Lattice parameter c, band gap and formation energy of crystals of space group I-4

Take 7 crystals of space group I-4. Their lattice parameter c, band gap and formation energy, as listed below, were obtained from SG4 calculations in VASP. Keep in mind that the mean atomic mass is not computed. It is fixed by the formula.

\begin{tabular}{lrrrr}
\hline
crystal & c (Å) & band gap (eV) & mean atomic mass (u) & formation energy (eV/atom) \\
\hline
Al2InAgTe4 & 8.4166 & 0.000 & 98.4 & -0.16 \\
InCu2BSe4 & 10.7974 & 0.606 & 71.1 & -0.22 \\
ZnCu2GeSe4 & 11.0560 & 0.000 & 72.6 & -0.32 \\
CuAgHgSnSe4 & 11.5517 & 0.000 & 100.8 & -0.22 \\
NaAl2AgTe4 & 11.6101 & 1.467 & 86.9 & -0.37 \\
LiAl2AgTe4 & 11.8862 & 1.825 & 84.9 & -0.42 \\
Al2CuAgTe4 & 12.0461 & 1.101 & 92.0 & -0.24 \\
\hline
\end{tabular}

Al2CuAgTe4 has the largest lattice parameter c here, 12.0461 Å. Al2InAgTe4 has the smallest, 8.4166 Å. Now compare the band gap with the lattice parameter c. Crystals whose band gap is larger mostly have a larger lattice parameter c too. This is a tendency, not a strict rule. Compare InCu2BSe4 with CuAgHgSnSe4. The band gap is 0.606 eV for InCu2BSe4 and 0.000 eV for CuAgHgSnSe4. The lattice parameter c is 10.7974 Å for InCu2BSe4 and 11.5517 Å for CuAgHgSnSe4. So here the trend breaks, since the lattice parameter c of InCu2BSe4 is smaller. Whether all of these crystals can be made is a separate question. Calculations like these do not answer it. Some of the crystals exist only on paper.